This entry gives the calculated band gaps for 10 crystals that contain strontium, obtained with PBEsol in VASP 6.6.1. The calculations use crystal structures relaxed beforehand with another method, PBE. The calculations do not produce the mean atomic mass. The formula alone determines it.

| crystal | structure | mean atomic mass (u) | band gap (eV) |
|---|---|---|---|
| Sr2MgMoO6 | Fm-3m | 39.15 | 1.990 |
| SrLi2Nb2O7 | I4/mmm | 33.28 | 1.519 |
| SrH2 | fluorite | 29.88 | 0.559 |
| Sr6GaN5 | P6_3/mcm | 55.46 | 0.265 |
| SrGaGeH | P3m1 | 57.75 | 0.253 |
| Sr2SnPbO6 | P4/mmm | 59.71 | 0.000 |
| SrCoTeO2 | P4/mmm | 61.23 | 0.000 |
| SrCoSO2 | P4/mmm | 42.12 | 0.000 |
| SrGeS3 | R32 | 51.29 | 0.000 |
| Sr2NbPbO6 | P4/mmm | 57.13 | 0.000 |

The band gap and the mean atomic mass mostly run in opposite directions: a larger band gap usually comes with a lower mean atomic mass. One exception involves SrGaGeH and SrCoSO2. The band gap of SrGaGeH (0.253 eV) exceeds that of SrCoSO2 (0.000 eV), while its mean atomic mass (57.75 u) is higher than that of SrCoSO2 (42.12 u).